### Density and volume per atom for a set of crystals that contain germanium

The table lists density and volume per atom for 11 crystals that contain germanium, calculated with PBEsol in the unnamed code. The mean atomic mass follows directly from each formula and is not an output of the calculations.

| crystal | structure | mean atomic mass (u) | density (g/cm³) | volume per atom (Å³) |
|---|---|---|---|---|
| Ge2BiSbTe4Se | Cm | 118.4 | 6.581 | 29.9 |
| Pt4Si3Ge5 | P-43m | 102.3 | 9.861 | 17.2 |
| Si4Ge3Sn3PbC5 | Pm | 59.6 | 5.745 | 17.2 |
| Pt3RuSiGe3 | Pm | 116.5 | 12.525 | 15.4 |
| Pd2Pt2Si3Ge | Pm | 95.0 | 10.474 | 15.1 |
| W2MoSi4Ge2 | Cm | 80.1 | 9.616 | 13.8 |
| Ni3Ir5Ge4 | Pmm2 | 119.0 | 14.714 | 13.4 |
| MgCo6Ge6 | P6/mmm | 62.6 | 8.206 | 12.7 |
| MoGeC2 | P3m1 | 48.2 | 6.524 | 12.3 |
| Mg2GeO4 | I-42d | 26.5 | 3.633 | 12.1 |
| ZrGe2SnO8 | P-1 | 40.3 | 6.665 | 10.0 |

No crystal in the table exceeds Ge2BiSbTe4Se in volume per atom (29.9 Å³), and none falls below ZrGe2SnO8 (10.0 Å³). On the whole, the volume per atom is larger for crystals whose mean atomic mass is higher. The tendency fails for Ni3Ir5Ge4 compared with Si4Ge3Sn3PbC5. Its mean atomic mass is higher (119.0 u against 59.6 u), but its volume per atom is smaller (13.4 Å³ against 17.2 Å³). For Ge2BiSbTe4Se, the mean atomic mass is 118.4 u and the volume per atom is 29.9 Å³. For Pt3RuSiGe3, they are 116.5 u and 15.4 Å³. The mean atomic masses nearly agree, while the volumes per atom do not.